The table lists the mean nearest-neighbour distance, Fermi velocity and Poisson's ratio of 12 elemental crystals, all calculated with PBEsol in GPAW 26.7.0.

| crystal | mean nearest-neighbour distance (Å) | mean Fermi velocity (×10⁵ m/s) | Poisson's ratio |
|---|---|---|---|
| Rb (bcc) | 4.83 | 7.31 | 0.357 |
| Rb (I4/mmm) | 4.80 | 7.32 | 0.356 |
| K (fcc) | 4.64 | 8.12 | 0.343 |
| Tl (bcc) | 3.32 | 13.08 | 0.408 |
| Sn (Pm-3m) | 3.03 | 13.44 | 0.376 |
| Ti (fcc) | 2.87 | 3.60 | 0.356 |
| Re (fcc) | 2.74 | 7.35 | 0.286 |
| Ru (fcc) | 2.66 | 6.93 | 0.248 |
| S (Pm-3m) | 2.54 | 15.06 | 0.410 |
| Si (Pm-3m) | 2.52 | 13.19 | 0.386 |
| Co (fcc) | 2.46 | 3.76 | 0.291 |
| Mn (fcc) | 2.45 | 4.17 | 0.292 |

Among these crystals, S has the highest Fermi velocity, at 15.06 ×10⁵ m/s, while Ti has the lowest, at 3.60 ×10⁵ m/s. Crystals with a higher Poisson's ratio mostly have a higher Fermi velocity as well. An exception is Ti against Re: Ti has the higher Poisson's ratio of the two (0.356 against 0.286), yet its Fermi velocity of 3.60 ×10⁵ m/s is lower than that of Re (7.35 ×10⁵ m/s).